This table holds calculated band gaps for 7 crystals of space group P2_1/c. The method is LDA, and the program is the unnamed code. The mean atomic mass is read off the formula. It is not an output of the calculations. LDA usually gives band gaps smaller than the measured values.

```
crystal  mean atomic mass (u)  band gap (eV)
BH3                       3.5           4.54
BHO2                     11.0           6.46
TiO2                     26.6           2.19
WO3                      58.0           1.47
PdCl2                    59.1           0.44
Se                       79.0           0.88
TlAsS2                   85.9           1.44
```

Crystals with a larger band gap mostly have a lower mean atomic mass. PdCl2 and TlAsS2 are one counterexample. The band gap of TlAsS2 (1.44 eV) is larger than that of PdCl2 (0.44 eV), but the mean atomic mass of TlAsS2 (85.9 u) is higher than that of PdCl2 (59.1 u). The band gap ranges from 0.44 eV for PdCl2 up to 6.46 eV for BHO2.